For 9 crystals that contain indium, the formation energies given here were computed at the PBE level using SIESTA. The mean atomic mass is not a calculated result but follows directly from the chemical formula.

| crystal | formation energy (eV/atom) | mean atomic mass (u) |
|---|---|---|
| LaInAs (I4_1md) | −0.7319 | 109.6 |
| In2TeC (R3m) | 0.4662 | 92.3 |
| AlGaIn2Sb4 (P3m1) | −0.1267 | 101.7 |
| TaIn6Mo (P4/mmm) | 0.2966 | 120.7 |
| Sc2InN3 (Immm) | −1.3460 | 41.1 |
| AlInAsN (R3m) | −0.4367 | 57.7 |
| ScGaInN3 (Cm) | −0.8331 | 45.3 |
| ScAlIn2O6 (Cm) | −2.3756 | 39.8 |
| CsInSO (Pmm2) | −1.1442 | 73.9 |

Taken as a whole, the entries with a higher mean atomic mass also show a higher formation energy in most cases. A case that does not fit is the comparison of LaInAs (mean atomic mass 109.6 u, formation energy −0.7319 eV/atom) with In2TeC (mean atomic mass 92.3 u, formation energy 0.4662 eV/atom), where the higher mean atomic mass is accompanied by a lower formation energy. A mean formation energy of −1.5182 eV/atom is found for the 3 crystals that contain scandium, against −0.2795 eV/atom for all other entries. Of all entries, In2TeC shows the highest formation energy (0.4662 eV/atom). At the other end stands ScAlIn2O6, with −2.3756 eV/atom. Calculations of this type leave open whether all of these crystals can be made, and a number of them exist only on paper.